**Bulk modulus, density and volume per atom of crystals that contain niobium**

Listed here are 15 crystals that contain niobium with their bulk modulus, density and volume per atom. The values come from calculations with PBEsol, run in the unnamed plane-wave code.

```
crystal       structure  bulk modulus (GPa)  density (g/cm³)  volume per atom (Å³)
Nb3Se4           P6_3/m                  85             6.66                21.175
TaNbBi2            Imm2                 125            12.84                22.364
TiNbAlMo          F-43m                 176             6.84                16.002
TaNb3Ga4O16       I-42m                 181             5.66                12.163
CsRbK2Nb4O12     I4/mmm                 187             5.48                13.039
TiNbAsC          P4/mmm                 194             6.81                13.883
KScNb2O6         P4/mmm                 195             4.88                12.451
NbSi3N4           Pm-3m                 206             4.94                 9.807
NbO2             I4_1/a                 231             5.96                11.598
TiTaNbRu3          P4mm                 244            11.49                15.059
Nb2CO              Imm2                 291             8.03                11.049
Ti2TaNbC4        P4/mmm                 302             8.27                10.482
HfNbMo2N4        P4/mmm                 324            10.33                10.431
ZrNbMo2N4          P2/m                 329             8.55                10.495
Ta2NbCN2          P-6m2                 334            12.64                10.832
```

The bulk modulus and the volume per atom mostly move in opposite directions in this table. Compared with TaNb3Ga4O16, TiTaNbRu3 has a higher bulk modulus, 244 GPa against 181 GPa. Even so, its volume per atom of 15.059 Å³ is larger than that of TaNb3Ga4O16, 12.163 Å³.